Computed electron affinity, minimum direct gap and ionisation energy for films that contain aluminium

The table below lists the electron affinity, minimum direct gap and ionisation energy of 10 films that contain aluminium, all calculated with HSE06@PBE in GPAW 26.7.0. Before any of these values were calculated, the structures were relaxed using r2SCAN.

```
crystal,crystal structure,film,electron affinity (eV),minimum direct gap (eV),ionisation energy (eV)
AlGa5N6(10-10),P31m,14.3 Å,3.40,3.35,6.8
AlInO3(10-10),P6_3/mmc,11.4 Å,3.85,3.03,6.8
AlGa2N3(100),Imm2,4.7 Å,3.72,2.69,6.3
AlInAs2(100),Pmn2_1,8.3 Å,3.68,1.93,5.5
Al2SbP(11-20),P3m1,6.1 Å,4.28,1.54,5.5
Al2GaAs3(010),Imm2,6.1 Å,4.60,1.41,5.6
AlGaInAs3(11-20),P3m1,6.2 Å,4.49,1.31,5.5
AlGa2Sb3(100),I-4m2,8.8 Å,3.73,1.21,4.9
AlInSbP(11-20),R3m,6.5 Å,4.44,1.10,5.4
YAl2N3(100),P2_1/m,11.1 Å,2.84,0.75,3.6
```

Al2GaAs3(010) has the largest electron affinity in the table, 4.60 eV, and YAl2N3(100) the smallest electron affinity, 2.84 eV. In this table, the electron affinity does not rise or fall in any consistent way with the minimum direct gap. A mean electron affinity of 3.32 eV for the 3 crystals that contain nitrogen compares with 4.15 eV for all the others.